Below are the Debye temperature and bulk modulus of 8 crystals of space group Pbam. They were calculated, not measured. The method was MACE-MPA-0, and the program was MACE.

```
crystal	elastic Debye temperature (K)	bulk modulus (GPa)
Nb2Se5	127	7
Al2Ga2Bi2S9	261	31
Ba2SnO4	308	79
Ca2PbO4	407	107
Ca2SnO4	505	118
Ca2GeO4	579	124
Cd2SnO4	347	136
Zn2SiO4	520	174
```

- The highest Debye temperature in the table belongs to Ca2GeO4, with 579 K. The lowest belongs to Nb2Se5, with 127 K.
- Crystals with a higher Debye temperature mostly have a higher bulk modulus as well.
- Ca2SnO4 and Cd2SnO4 go against this tendency. Ca2SnO4 has the higher Debye temperature, 505 K against 347 K. Yet its bulk modulus is lower, 118 GPa against 136 GPa.
- The 3 crystals that contain calcium have a mean Debye temperature of 497 K. The others have a mean of 313 K.
- The series Ca2GeO4 579 K, Ca2SnO4 505 K, Ca2PbO4 407 K differs in one element only. That element moves down its group, and the Debye temperature drops with each step.